### Volume per atom and maximum atomic spin moment of crystals of four elements

Here you find 6 crystals of four elements with their volume per atom and maximum atomic spin moment, all calculated with PBE+U using VASP.

| crystal | structure | volume per atom (Å³) | max. spin moment of an atom (μB) |
|---|---|---|---|
| NbCo2WO8 | C2/m | 12.99 | 2.9 |
| EuInBiSb | P6/mmm | 32.64 | 6.7 |
| RbMnSO4 | P2_1/c | 18.45 | 4.7 |
| Na2CrNiF7 | Imma | 12.96 | 2.9 |
| BaCrSi3O9 | P-6c2 | 13.51 | 2.1 |
| K2MnHgF6 | I4/mmm | 17.33 | 4.6 |

The largest maximum atomic spin moment in the table belongs to EuInBiSb (6.7 μB), the smallest to BaCrSi3O9 (2.1 μB). I see a tendency for maximum atomic spin moment and volume per atom to go up together, with some exceptions. Not every pair fits. The volume per atom of Na2CrNiF7 is smaller than that of BaCrSi3O9 (12.96 Å³ against 13.51 Å³), although the maximum atomic spin moment of Na2CrNiF7 is larger (2.9 μB against 2.1 μB). The 3 crystals that contain oxygen have a mean maximum atomic spin moment of 3.2 μB. For the others the mean is 4.7 μB.